### Calculated band gaps for crystals of space group P6_3/mmc that contain sulfur

We calculated the band gaps of 8 crystals of space group P6_3/mmc that contain sulfur with PBE, using SIESTA. The table collects the results. The crystal structures were relaxed beforehand with PBEsol, a different method from the one used here. Mean atomic mass comes straight from the formula, not from the calculations.

| crystal | band gap (eV) | mean atomic mass (u) |
|---|---|---|
| Hf2S | 0.0 | 129.7 |
| TaPbS2 | 0.0 | 113.1 |
| TaSnS2 | 0.0 | 90.9 |
| BaTaS3 | 0.0 | 82.9 |
| KNbS2 | 0.9 | 49.0 |
| NaNbS2 | 0.6 | 45.0 |
| LiNbS2 | 0.7 | 41.0 |
| NaS | 1.3 | 27.5 |

The band gap does not change monotonically down the group: LiNbS2 0.7 eV, NaNbS2 0.6 eV, KNbS2 0.9 eV. Crystals with a larger band gap mostly have a lower mean atomic mass. KNbS2 and NaNbS2 go against this. KNbS2 has the larger band gap, 0.9 eV to 0.6 eV, while its mean atomic mass of 49.0 u is higher than the 45.0 u of NaNbS2. Averaged over the 3 crystals that contain tantalum, the band gap is 0.0 eV. Over the remaining ones it is 0.7 eV.